### Crystals that contain aluminium: elastic constant C13 and formation energy

Below are 6 crystals that contain aluminium. Their elastic constant C13 and formation energy were calculated using LAK as implemented in VASP.

```json
[
  {"crystal": "Al3Sb2As", "structure": "P3m1", "C13 (GPa)": 26.7, "formation energy (eV/atom)": -0.314},
  {"crystal": "AlInAs2", "structure": "P-4m2", "C13 (GPa)": 43.9, "formation energy (eV/atom)": -0.501},
  {"crystal": "Al2InAsP2", "structure": "P3m1", "C13 (GPa)": 37.2, "formation energy (eV/atom)": -0.567},
  {"crystal": "Al3As2P", "structure": "I-4m2", "C13 (GPa)": 54.3, "formation energy (eV/atom)": -0.636},
  {"crystal": "AlP", "structure": "wurtzite", "C13 (GPa)": 40.4, "formation energy (eV/atom)": -0.753},
  {"crystal": "YScAlN3", "structure": "P3m1", "C13 (GPa)": 90.9, "formation energy (eV/atom)": -1.595}
]
```

Of these crystals, YScAlN3 has the highest elastic constant C13, at 90.9 GPa, whilst Al3Sb2As has the lowest elastic constant C13, at 26.7 GPa. The formation energy generally runs against the elastic constant C13: where one is higher, the other is usually lower. Not every pair fits. AlInAs2 has an elastic constant C13 of 43.9 GPa and Al2InAsP2 one of 37.2 GPa, yet the formation energy of AlInAs2 (−0.501 eV/atom) is higher than that of Al2InAsP2 (−0.567 eV/atom).